We calculate the distance to the site's neighbours and substitution energy of 15 cadmium-doped crystals with PBEsol, using GPAW 26.7.0, and collect the results in the table below.

| crystal | crystal structure | defect | mean distance to neighbours (Å) | substitution energy (eV) |
|---|---|---|---|---|
| Li3Al2 | R-3m | Cd-doped, +1% biaxial strain in the (0001) plane, cell of 35 atoms | 2.96 | −0.2 |
| AsI3 | – | Cd-doped, sheet, cell of 32 atoms | 2.94 | 0.0 |
| AlCuTe2 | R-3m | Cd-doped, cell of 28 atoms | 2.91 | −0.4 |
| Au | hcp | Cd-doped, cell of 36 atoms | 2.90 | −0.8 |
| LiGaTe2 | I-42d | Cd-doped, cell of 40 atoms | 2.78 | 0.9 |
| LiGaAg2 | Heusler | Cd-doped, cell of 32 atoms | 2.76 | 0.2 |
| Li2AlGa2Ge | Cm | Cd-doped, cell of 24 atoms | 2.75 | 0.5 |
| CsLi2Cl3 | Cmcm | Cd-doped, cell of 24 atoms | 2.73 | 3.6 |
| GaAlAs2 | R3m | Cd-doped, cell of 28 atoms | 2.59 | 1.2 |
| Al4As3P | Pmm2 | Cd-doped, cell of 32 atoms | 2.58 | 1.6 |
| Al5GaAs6 | P3m1 | Cd-doped, cell of 48 atoms | 2.58 | 1.1 |
| AlGa2In2As5 | R3m | Cd-doped, cell of 30 atoms | 2.56 | 0.7 |
| AlCuRu | half-Heusler | Cd-doped, cell of 24 atoms | 2.49 | 1.4 |
| Sc2AlN3 | P-3m1 | Cd-doped, cell of 24 atoms | 2.26 | 5.2 |
| AlN | zinc blende | Cd-doped, cell of 54 atoms | 2.14 | 5.8 |

The distance to the site's neighbours and the substitution energy tend to run in opposite directions: where the distance to the site's neighbours is larger, the substitution energy is usually lower. Cd-doped CsLi2Cl3 departs from this tendency. Its distance to the site's neighbours is larger than that of Cd-doped AlGa2In2As5 (2.73 Å against 2.56 Å), but its substitution energy is higher (3.6 eV against 0.7 eV). Another exception concerns Cd-doped Li3Al2 and Cd-doped Au. The distance to the site's neighbours of Cd-doped Li3Al2 reaches 2.96 Å, while that of Cd-doped Au is 2.90 Å, but the substitution energy of Cd-doped Li3Al2 is higher at −0.2 eV compared with −0.8 eV for Cd-doped Au. Cd-doped AlN has the highest substitution energy in the table (5.8 eV), and Cd-doped Au has the lowest substitution energy (−0.8 eV). All defects carry no charge. Their energies assume that atoms are exchanged with the pure elements.